Films that contain nitrogen: band gap, electron affinity and ionisation energy

We calculated the band gap, electron affinity and ionisation energy of 9 films that contain nitrogen. The method was PBE+D3(BJ), and the program was CP2K 2026.2. The geometries used here come from an earlier relaxation with PBEsol.

| crystal | crystal structure | film | band gap (eV) | electron affinity (eV) | ionisation energy (eV) |
|---|---|---|---|---|---|
| AlN(10-10) | wurtzite | 10.8 Å | 2.654 | 3.1 | 5.709 |
| LiZnN(110) | half-Heusler | 5.2 Å | 0.739 | 3.3 | 4.044 |
| InN(110) | zinc blende | 10.6 Å | 0.448 | 4.8 | 5.202 |
| In2AsN(11-20) | P3m1 | 7.7 Å | 0.394 | 4.5 | 4.885 |
| GaIn2N3(11-20) | P3m1 | 6.8 Å | 0.771 | 4.5 | 5.300 |
| Si3N4(0001) | P6_3/m | 7.3 Å | 1.948 | 4.0 | 5.977 |
| GaAlN2(010) | Pmc2_1 | 16.3 Å | 2.396 | 3.4 | 5.833 |
| Al2PN(11-20) | R3m | 5.2 Å | 0.798 | 4.5 | 5.308 |
| Li2SnN2(10-11) | P-3m1 | 10.0 Å | 0.780 | 2.3 | 3.130 |

There is a tendency for band gap and ionisation energy to move in the same direction. Crystals with a larger band gap mostly show a higher ionisation energy. The trend does not hold for Li2SnN2(10-11) and InN(110). Li2SnN2(10-11) has a larger band gap than InN(110) (0.780 eV and 0.448 eV). Its ionisation energy of 3.130 eV is still lower than the 5.202 eV of InN(110). GaIn2N3(11-20) and Li2SnN2(10-11) have nearly the same band gap, at 0.771 eV and 0.780 eV. Their ionisation energies differ clearly, at 5.300 eV and 3.130 eV.